## Computed surface energy and electron affinity for films that contain vanadium

For 6 films that contain vanadium, the table gives the surface energy and electron affinity as calculated with r2SCAN+rVV10 in the unnamed plane-wave code.

```
crystal,crystal structure,film,surface energy (J/m²),electron affinity (eV)
YVO4(101),I4_1/a,4.6 Å,0.99,3.402
MgVO3(010),Cmcm,20.3 Å,0.98,3.743
BiVO4(100),P4/nbm,8.4 Å,0.50,5.598
TaVO5(010),P2_1/m,9.3 Å,0.94,5.178
LuVO4(110),I4_1/amd,10.0 Å,1.14,4.880
NbVO5(010),Cm,7.4 Å,0.64,4.992
```

The surface energy is highest for LuVO4(110) (1.14 J/m²) and lowest for BiVO4(100) (0.50 J/m²). In general, the surface energy is lower for crystals whose electron affinity is larger. One exception is TaVO5(010), whose electron affinity (5.178 eV) is larger than that of NbVO5(010) (4.992 eV) while its surface energy (0.94 J/m²) is higher than that of NbVO5(010) (0.64 J/m²).